This table collects calculated Poisson's ratio, mean nearest-neighbour distance and Debye temperature for 12 crystals that contain beryllium. The method throughout is MACE-MPA-0+D3(BJ), and the program is MACE.

```json
[
  {"crystal": "Be2SiGeAsP3", "structure": "P1", "Poisson's ratio": 0.27, "mean nearest-neighbour distance (Å)": 2.1836, "elastic Debye temperature (K)": 493.78},
  {"crystal": "ZnBeHgTe3", "structure": "Cm", "Poisson's ratio": 0.33, "mean nearest-neighbour distance (Å)": 2.5387, "elastic Debye temperature (K)": 194.33},
  {"crystal": "BeCd3Se2S2", "structure": "Cmm2", "Poisson's ratio": 0.35, "mean nearest-neighbour distance (Å)": 2.3178, "elastic Debye temperature (K)": 228.49},
  {"crystal": "Mg2ZnBe2O5", "structure": "Imm2", "Poisson's ratio": 0.30, "mean nearest-neighbour distance (Å)": 1.7642, "elastic Debye temperature (K)": 644.26},
  {"crystal": "BeHg4Te5", "structure": "Imm2", "Poisson's ratio": 0.35, "mean nearest-neighbour distance (Å)": 2.6674, "elastic Debye temperature (K)": 145.61},
  {"crystal": "MgZn2Be2O5", "structure": "Cm", "Poisson's ratio": 0.31, "mean nearest-neighbour distance (Å)": 1.7639, "elastic Debye temperature (K)": 591.97},
  {"crystal": "BeSnS2", "structure": "Cm", "Poisson's ratio": 0.28, "mean nearest-neighbour distance (Å)": 2.2020, "elastic Debye temperature (K)": 276.11},
  {"crystal": "MgBeCd2Te4", "structure": "Cm", "Poisson's ratio": 0.37, "mean nearest-neighbour distance (Å)": 2.6227, "elastic Debye temperature (K)": 173.22},
  {"crystal": "MgBeHg2S4", "structure": "P3m1", "Poisson's ratio": 0.39, "mean nearest-neighbour distance (Å)": 2.3440, "elastic Debye temperature (K)": 200.79},
  {"crystal": "Zn3Be2O5", "structure": "Imm2", "Poisson's ratio": 0.31, "mean nearest-neighbour distance (Å)": 1.7666, "elastic Debye temperature (K)": 557.97},
  {"crystal": "Be2SiGeAs2P2", "structure": "P1", "Poisson's ratio": 0.28, "mean nearest-neighbour distance (Å)": 2.1987, "elastic Debye temperature (K)": 453.88},
  {"crystal": "Be2SiGeP4", "structure": "I-4", "Poisson's ratio": 0.27, "mean nearest-neighbour distance (Å)": 2.1705, "elastic Debye temperature (K)": 548.58}
]
```

- Among these crystals the Debye temperature is highest for Mg2ZnBe2O5 and lowest for BeHg4Te5, with values of 644.26 K and 145.61 K.
- Broadly, the mean nearest-neighbour distance moves against the Debye temperature: a higher Debye temperature mostly goes with a smaller mean nearest-neighbour distance.
- Compare Mg2ZnBe2O5 with MgZn2Be2O5: the Debye temperature of Mg2ZnBe2O5 is higher (644.26 K against 591.97 K), while its mean nearest-neighbour distance is larger (1.7642 Å against 1.7639 Å). This runs against the tendency.
- Of the crystals listed, 3 contain oxygen. Their mean Debye temperature is 598.07 K, while that of the others is 301.64 K.
- The Debye temperature hardly differs between Zn3Be2O5 and Be2SiGeP4, at 557.97 K and 548.58 K. Their mean nearest-neighbour distances, 1.7666 Å and 2.1705 Å, differ clearly.